For 7 crystals that contain iron we calculated maximum atomic spin moment, density of states near the Fermi level and degree of spin polarisation near the Fermi level with rVV10, using VASP, and collected the results in the table. The geometries were taken from an earlier relaxation with PBEsol.

| crystal | structure | max. spin moment of an atom (μB) | DOS within 0.2 eV of the Fermi level (states/eV per atom) | degree of spin polarisation (%) |
|---|---|---|---|---|
| GaFe4Os2Sn | Amm2 | 2.1 | 1.00 | 15.0 |
| Fe2Ni2Pt3Ir | Pmmm | 3.0 | 0.95 | 19.4 |
| Fe3Ni | Cu3Au type | 1.8 | 1.45 | 19.7 |
| MnFe2Ni2Pt3 | Pmmm | 3.1 | 0.89 | 22.6 |
| Fe2Co3Ni2Pt | Pmmm | 2.7 | 0.78 | 44.7 |
| Fe2Ni2PdPt3 | Pmmm | 3.0 | 0.91 | 57.7 |
| FeGe | P2_13 | 1.1 | 0.86 | 65.9 |

There is a tendency for the degree of spin polarisation near the Fermi level to be lower in crystals whose density of states near the Fermi level is higher. Fe3Ni and GaFe4Os2Sn go against this. The density of states near the Fermi level is 1.45 states/eV per atom for Fe3Ni and 1.00 states/eV per atom for GaFe4Os2Sn, while the degree of spin polarisation near the Fermi level is 19.7 % for Fe3Ni and 15.0 % for GaFe4Os2Sn, so Fe3Ni has the higher degree of spin polarisation near the Fermi level despite its higher density of states near the Fermi level. The 4 crystals that contain platinum have a mean density of states near the Fermi level of 0.88 states/eV per atom. The others average 1.10 states/eV per atom. No crystal here exceeds the density of states near the Fermi level of Fe3Ni, which is 1.45 states/eV per atom, and none falls below that of Fe2Co3Ni2Pt, which is 0.78 states/eV per atom.